This table covers 19 crystals of three elements. Their elastic constant C11 and elastic constant C13 were obtained from calculations with MACE-MPA-0 in MACE.

```
crystal    structure  C11 (GPa)  C13 (GPa)
CdHg2Te3        P3m1       59.0      22.26
NbCu6Mo       P4/mmm      285.6     170.82
Sc5PtSb3    P6_3/mcm      143.8      41.04
Ru4Si3Pb          R3      292.2      92.49
ZnPb6S7         R-3m       14.1      42.95
CdGeAs2        I-42d       78.6      44.54
NiRuBi2        P-3m1      133.5      77.51
Gd2SeO2        P-3m1      174.1      75.85
ZrCuN2          R-3m      285.5      97.35
CuAg2Bi         P3m1       67.3      57.20
TlBO3           R-3c      195.7      72.17
Ag3I2Br        P-3m1       48.4      29.74
Hf2ZnPd       P4/mmm      147.9      98.53
CoRuMo2         P3m1      296.0     159.63
AlInSe3          R32       93.4      38.41
Co3Ni4Cu3       P4mm      312.6     138.97
FeNi6Sn       P4/mmm      268.0     150.43
Ta2MnFe       P4/mmm      386.0     169.57
La2InCu       P4/mmm       65.4      40.26
```

The elastic constant C11 ranges from 14.1 GPa for ZnPb6S7 to 386.0 GPa for Ta2MnFe. On the whole, the elastic constant C11 increases with the elastic constant C13, though the trend admits exceptions. Take NbCu6Mo and Co3Ni4Cu3. The elastic constant C13 of NbCu6Mo is higher, 170.82 GPa against 138.97 GPa, but its elastic constant C11, 285.6 GPa, is lower than that of Co3Ni4Cu3, 312.6 GPa.